This table gives calculated values of the mean nearest-neighbour distance and density for 12 crystals that contain oxygen. The calculations used PET-OMat-S and were carried out in UPET.

```
crystal	structure	mean nearest-neighbour distance (Å)	density (g/cm³)
ZrHf2SnO8	P1	2.06	8.04
ZrHf2TiO8	Amm2	2.00	7.78
CoNi2WO6	R3	1.98	7.02
BaZr2PbO6	Amm2	2.19	6.85
TaFeO4	C2/m	1.92	6.32
SrRuO3	P4/mmm	2.15	6.28
WPO5	P4/nmm	1.66	5.78
ZrHfSi2O8	I-4m2	1.72	5.67
MgSn3O4	Amm2	2.11	5.53
LaScAl2O6	R32	1.98	5.27
Sr2VO4	I4/mmm	2.11	4.97
Sr2LaNbO6	Pmm2	2.12	4.61
```

No evident connection between the mean nearest-neighbour distance and the density can be discerned in these data. For ZrHf2TiO8 the mean nearest-neighbour distance is 2.00 Å and for LaScAl2O6 it is 1.98 Å, almost the same value, while the density amounts to 7.78 g/cm³ for the former and 5.27 g/cm³ for the latter.